### Crystals of space group Pm that contain phosphorus and their computed Poisson's ratio and shear modulus

The table lists Poisson's ratio and shear modulus for 8 crystals of space group Pm that contain phosphorus. All values were calculated with r2SCAN in VASP.

| crystal | Poisson's ratio | shear modulus (GPa) |
|---|---|---|
| Ga4AsP3 | 0.2315 | 55.0 |
| Al3GaP4 | 0.2561 | 52.0 |
| Al4AsP3 | 0.2633 | 49.0 |
| AlGaIn2P4 | 0.2684 | 42.4 |
| AlGaSbP | 0.2538 | 39.2 |
| GaIn3P4 | 0.2731 | 38.2 |
| In4AsP3 | 0.2856 | 32.8 |
| Ag6AsPSe8 | 0.3662 | 11.8 |

Where the shear modulus is higher, the Poisson's ratio is usually lower. Al4AsP3 and AlGaSbP go against the tendency. The shear modulus is higher for Al4AsP3, at 49.0 GPa against 39.2 GPa. Its Poisson's ratio is still higher, at 0.2633 against 0.2538. For the shear modulus, Ag6AsPSe8 marks the low end of the table and Ga4AsP3 the high end.